The table below gives the volume per atom and density of states near the Fermi level of 17 crystals of space group I4/mmm. All values were obtained from LDA calculations carried out in VASP 6.6.1.

```
crystal     volume per atom (Å³)  DOS within 0.2 eV of the Fermi level (states/eV per atom)
Zn5Te2S3                    18.7                                                      0.146
Zn2SnTeSe2                  22.4                                                      0.264
Nb4N3                       11.5                                                      0.390
ThOs2Ge2                    17.8                                                      0.547
ThPt2Si2                    17.4                                                      0.498
TiAl4Cu                     17.8                                                      0.947
HfNb2CN2                    10.8                                                      0.388
LaNi2Sn2                    19.7                                                      0.781
ThPd2Ge2                    18.1                                                      0.450
SrPd2As2                    19.0                                                      0.369
Sc2BC2                      11.3                                                      0.365
ZrV4N5                       9.1                                                      0.653
ThRu2Ge2                    17.6                                                      0.487
Hg5Te2S3                    22.9                                                      0.413
CdBi2                       27.0                                                      0.573
In4Pd3                      17.7                                                      0.255
LuNi2B2C                    10.0                                                      0.473
```

At 27.0 Å³, the volume per atom of CdBi2 is the largest in the set. The smallest value, 9.1 Å³, belongs to ZrV4N5. The volume per atom gives no useful indication of the density of states near the Fermi level for the crystals listed here. The 3 crystals that contain nitrogen have a mean volume per atom of 10.5 Å³, compared with 18.4 Å³ for the remainder.